### Crystals with the rutile structure: lattice parameter c, formation energy and volume per atom

This table covers 7 crystals with the rutile structure. For each one it gives the lattice parameter c, formation energy and volume per atom. We calculated these with PET-OMat-S, using UPET.

| crystal | c (Å) | formation energy (eV/atom) | volume per atom (Å³) |
|---|---|---|---|
| CaGe2 | 6.09 | 0.060 | 32.787 |
| CaSi2 | 6.03 | 0.350 | 31.602 |
| CaC2 | 5.37 | −0.026 | 17.363 |
| CdCl2 | 3.96 | −1.246 | 26.597 |
| Zr2N | 3.31 | −1.305 | 16.165 |
| Ti2N | 3.05 | −1.367 | 12.442 |
| Ru2N | 2.90 | 0.419 | 11.702 |

There is a trend in the table. Crystals with a larger volume per atom tend to have a larger lattice parameter c. CdCl2 does not fit the trend when compared with CaC2. It has the larger volume per atom of the two (26.597 Å³ and 17.363 Å³). However, its lattice parameter c is smaller (3.96 Å and 5.37 Å). The 3 crystals that contain nitrogen have a mean volume per atom of 13.436 Å³. For the rest, the mean is 27.087 Å³.